### Calculated longitudinal speed of sound, elastic constant C33, Debye temperature and volume per atom of crystals of space group R3m that contain nitrogen

Listed here are 19 crystals of space group R3m that contain nitrogen with their longitudinal speed of sound, elastic constant C33, Debye temperature and volume per atom. All values were calculated with SevenNet-0 in SevenNet.

| crystal | longitudinal speed of sound (km/s) | C33 (GPa) | elastic Debye temperature (K) | volume per atom (Å³) |
|---|---|---|---|---|
| Ga5SbP2N2 | 4.1 | 89.1 | 224.08 | 18.88 |
| SrEuNF | 4.1 | 97.1 | 285.29 | 18.47 |
| Hf2TiN2 | 4.7 | 209.2 | 300.74 | 13.26 |
| ZrHf2N2 | 4.7 | 228.6 | 303.66 | 14.21 |
| AlB4Sb4N | 4.8 | 137.7 | 311.47 | 16.95 |
| Hf2Ti2MoN5 | 6.0 | 354.4 | 433.01 | 10.53 |
| Hf2Ti2TaN5 | 6.1 | 354.1 | 435.06 | 10.68 |
| Zr2Hf2NbN5 | 6.4 | 352.5 | 443.74 | 11.82 |
| TiMoCN | 6.9 | 311.1 | 450.40 | 10.01 |
| ZrHf2TiN4 | 6.3 | 344.5 | 472.27 | 11.32 |
| AlB4As4N | 6.6 | 218.7 | 488.39 | 13.35 |
| Sc3GaInN5 | 7.0 | 323.8 | 514.28 | 11.37 |
| Ge2SnN4 | 6.7 | 338.0 | 530.44 | 11.46 |
| YSc3InN5 | 7.3 | 298.1 | 576.46 | 12.40 |
| TiMoN | 7.5 | 483.1 | 576.92 | 11.72 |
| Sc2Al3In2N7 | 7.2 | 392.4 | 580.80 | 10.62 |
| ZnSiN2 | 7.8 | 360.2 | 612.82 | 10.82 |
| YSc2Al2N5 | 8.5 | 446.8 | 614.55 | 10.96 |
| Al4InN5 | 8.5 | 389.3 | 670.31 | 11.68 |

There is a tendency for the volume per atom to be smaller where the elastic constant C33 is higher. This does not hold for TiMoN and TiMoCN. The elastic constant C33 of TiMoN is higher (483.1 GPa against 311.1 GPa), while its volume per atom is larger (11.72 Å³ against 10.01 Å³). For volume per atom, the extremes are Ga5SbP2N2 with 18.88 Å³ and TiMoCN with 10.01 Å³.